**Calculated mean nearest-neighbour distance and lattice parameter b of crystals of space group Pm that contain sulfur**

Below are mean nearest-neighbour distance and lattice parameter b for 14 crystals of space group Pm that contain sulfur, as obtained from calculations with PBE+D3(BJ) in VASP.

```
crystal,mean nearest-neighbour distance (Å),b (Å)
Bi4Sb4Te6Se5S,2.9592,4.195
Bi2Sb2Te5S,2.9523,4.257
Bi2Sb6Te6SeS5,2.8718,4.114
Mo4Te6SeS,2.6246,3.422
HfSnSe3S,2.6214,3.718
W3MoTe4S4,2.5450,3.314
NbW3Se6S2,2.5007,3.282
Nb3SnSe2S6,2.4845,3.418
Pt4TeSe4S3,2.4679,3.736
Ti2Ta2Se3S5,2.4658,3.345
NbW2MoSe5S3,2.4630,3.269
TaMo3Se2S6,2.4322,3.220
ReW2MoS8,2.4016,3.172
VMo3Se2S6,2.3930,3.181
```

Crystals with a larger lattice parameter b tend to have a larger mean nearest-neighbour distance as well. The tendency does not hold for Pt4TeSe4S3 compared with W3MoTe4S4. With lattice parameter b values of 3.736 Å and 3.314 Å, their mean nearest-neighbour distances are 2.4679 Å and 2.5450 Å, so the mean nearest-neighbour distance of Pt4TeSe4S3 is smaller. The mean nearest-neighbour distance ranges from 2.3930 Å for VMo3Se2S6 to 2.9592 Å for Bi4Sb4Te6Se5S.